### Computed values of density and mean nearest-neighbour distance for crystals that contain germanium

For this report I calculated the density and mean nearest-neighbour distance of 12 crystals that contain germanium with PET-OMAD-S+D3(BJ), using UPET, and the results are collected in the table.

| crystal | structure | density (g/cm³) | mean nearest-neighbour distance (Å) |
|---|---|---|---|
| Si3GeO8 | P3 | 2.5 | 1.624 |
| GeO2 | Ima2 | 3.1 | 1.745 |
| Si3GeO8 | Immm | 4.8 | 1.775 |
| Si3GeO8 | Pmmm | 4.8 | 1.779 |
| Ge3N4 | P6_3/m | 5.3 | 1.828 |
| Si3Ge3N8 | R-3m | 5.5 | 1.872 |
| Hf3GeO8 | Pmm2 | 9.6 | 1.941 |
| ZnGeN2 | R-3m | 7.4 | 2.063 |
| Co4Si3Ge | R3 | 7.7 | 2.296 |
| Zn2Cu4SiGeSe8 | Amm2 | 5.7 | 2.339 |
| ZnCu2GeSe4 | I-42m | 5.8 | 2.358 |
| Ru2SiGe | P2_1 | 9.7 | 2.401 |

When I compared the mean nearest-neighbour distance with the density, a larger mean nearest-neighbour distance was most of the time linked to a higher density. I noticed at least one case that does not fit. With 2.339 Å, the mean nearest-neighbour distance of Zn2Cu4SiGeSe8 is larger than the 1.941 Å of Hf3GeO8, but the density of Zn2Cu4SiGeSe8 is lower, at 5.7 g/cm³ against 9.6 g/cm³. At the top of the range for density is Ru2SiGe with 9.7 g/cm³, and at the bottom is Si3GeO8 (P3) with 2.5 g/cm³.